### A comparison of mean nearest-neighbour distance and longitudinal speed of sound for crystals that contain cadmium

The 17 crystals that contain cadmium in the table below are compared by their mean nearest-neighbour distance and longitudinal speed of sound, which were computed with MACE 0.3.16 at the MACE-MPA-0 level. Unlike the other columns, the mean atomic mass was not calculated but taken from the formula of each crystal.

| crystal | mean atomic mass (u) | mean nearest-neighbour distance (Å) | longitudinal speed of sound (km/s) |
|---|---|---|---|
| MgSc2Al2CdO8 (Pm) | 29 | 1.96 | 7.421 |
| MgTi4CdO8 (F-43m) | 33 | 2.04 | 6.643 |
| CaCdC2O6 (P2_1/c) | 27 | 1.50 | 5.608 |
| ScInCdO4 (R3m) | 48 | 2.14 | 5.575 |
| MgZn3Cd2O6 (P3m1) | 45 | 2.03 | 5.161 |
| Zn2CdCu2O5 (R3m) | 45 | 2.01 | 5.020 |
| Cd4SiGeO8 (I-4) | 48 | 1.86 | 4.401 |
| Zn5CdTeS5 (P3m1) | 61 | 2.41 | 4.317 |
| HoGa3Cd2Co (P-4m2) | 94 | 2.71 | 3.955 |
| Cd4Se3S (Pm-3m) | 90 | 2.84 | 3.877 |
| Zn3CdTe2Se2 (Pm) | 90 | 2.57 | 3.643 |
| CdSnAsP (R3m) | 84 | 2.55 | 3.633 |
| Cd8Te3Se2S3 (Pm) | 96 | 2.67 | 3.397 |
| ZnCdTe2 (I-42d) | 108 | 2.74 | 3.345 |
| Cd4Te2SeS (R3m) | 102 | 2.71 | 3.260 |
| CaLa2CdAg4 (P4/mmm) | 108 | 3.21 | 3.099 |
| In2CdTe4 (I-4) | 122 | 2.85 | 2.773 |

- The longitudinal speed of sound ranges from 2.773 km/s for In2CdTe4, which has the lowest longitudinal speed of sound, up to 7.421 km/s for MgSc2Al2CdO8, which has the highest longitudinal speed of sound.
- There is a tendency in the table for a higher longitudinal speed of sound to go together with a lower mean atomic mass, even if not every crystal fits it.
- One exception can be seen when comparing HoGa3Cd2Co with CdSnAsP. Although HoGa3Cd2Co has the higher longitudinal speed of sound (3.955 km/s against 3.633 km/s), its mean atomic mass of 94 u is higher than that of CdSnAsP, which is 84 u.
- Another case that goes against the trend involves ScInCdO4 and Zn2CdCu2O5, where the longitudinal speed of sound of ScInCdO4 (5.575 km/s) is higher than that of Zn2CdCu2O5 (5.020 km/s), while the mean atomic mass of ScInCdO4, at 48 u, is higher than that of Zn2CdCu2O5, at 45 u.
- The 3 crystals that contain magnesium have a mean longitudinal speed of sound of 6.408 km/s, compared with 3.993 km/s for the rest.